## Computed volume per atom and density for crystals of space group Pmmm

The following 9 crystals of space group Pmmm are shown with volume per atom and density. The calculations used PET-OMat-S and were run in UPET. The mean atomic mass was not calculated with the other values. It is taken from the formula.

| crystal | volume per atom (Å³) | density (g/cm³) | mean atomic mass (u) |
|---|---|---|---|
| Ta3NbP4 | 16.32 | 9.659 | 95.0 |
| ZrNbMo2Si4 | 15.85 | 6.397 | 61.0 |
| Ti3NbMn4 | 13.58 | 6.971 | 57.0 |
| V12AlSn3 | 14.96 | 6.898 | 62.2 |
| Na2In3Sn2Pb | 27.26 | 6.359 | 104.4 |
| TaNbAl12Mo2 | 15.57 | 5.262 | 49.3 |
| Ta3Nb5 | 18.29 | 11.429 | 125.9 |
| ZnSnS2 | 20.78 | 4.959 | 62.1 |
| Sn3PbTeSe2S | 28.83 | 6.343 | 110.1 |

Crystals with a larger volume per atom mostly have a higher mean atomic mass too. Compare ZrNbMo2Si4 and V12AlSn3. The volume per atom is larger for ZrNbMo2Si4 (15.85 Å³) than for V12AlSn3 (14.96 Å³). The mean atomic mass is lower for ZrNbMo2Si4 (61.0 u) than for V12AlSn3 (62.2 u). Na2In3Sn2Pb and Ta3Nb5 likewise do not follow the tendency. With 27.26 Å³, the volume per atom of Na2In3Sn2Pb is larger than the 18.29 Å³ of Ta3Nb5. Its mean atomic mass of 104.4 u is nonetheless lower than 125.9 u. The volume per atom ranges from 13.58 Å³ for Ti3NbMn4 to 28.83 Å³ for Sn3PbTeSe2S. Crystals that contain niobium, 5 of them, have a mean volume per atom of 15.92 Å³. The remaining ones have a mean of 22.96 Å³.